For 11 crystals that contain bismuth, the density and volume per atom were calculated with PET-OMAD-S using UPET 0.3.1, and the results are given below. Values of mean atomic mass follow from each formula and are not outputs of the calculations.

| crystal | structure | density (g/cm³) | volume per atom (Å³) | mean atomic mass (u) |
|---|---|---|---|---|
| NaZrTiBiO6 | Cm | 4.865 | 15.9 | 47 |
| Li2BiSbS4 | Pmma | 4.859 | 20.2 | 59 |
| Zn2AgBiO4 | Pmc2_1 | 7.900 | 13.4 | 64 |
| CuBiO2 | P2_1/m | 7.963 | 15.9 | 76 |
| Li2Bi2Se3S | Imm2 | 6.330 | 23.0 | 88 |
| Bi2O3 | P-42_1c | 9.261 | 16.7 | 93 |
| Ga2BiP | I-42d | 6.308 | 25.0 | 95 |
| Bi2S3 | R-3m | 7.264 | 23.5 | 103 |
| GeBi2Te2S2 | I-4m2 | 6.627 | 29.0 | 116 |
| In5BiSb4 | I-4m2 | 5.994 | 35.2 | 127 |
| In4BiSb3 | P-43m | 6.077 | 35.3 | 129 |

- Of all entries, In4BiSb3 has the largest volume per atom, 35.3 Å³, and Zn2AgBiO4 the smallest, 13.4 Å³.
- The mean atomic mass generally follows the volume per atom: a larger volume per atom mostly comes with a higher mean atomic mass.
- The tendency does not hold for Li2BiSbS4 and CuBiO2. With 20.2 Å³ against 15.9 Å³, Li2BiSbS4 leads in volume per atom, while its mean atomic mass of 59 u is lower than the 76 u of CuBiO2.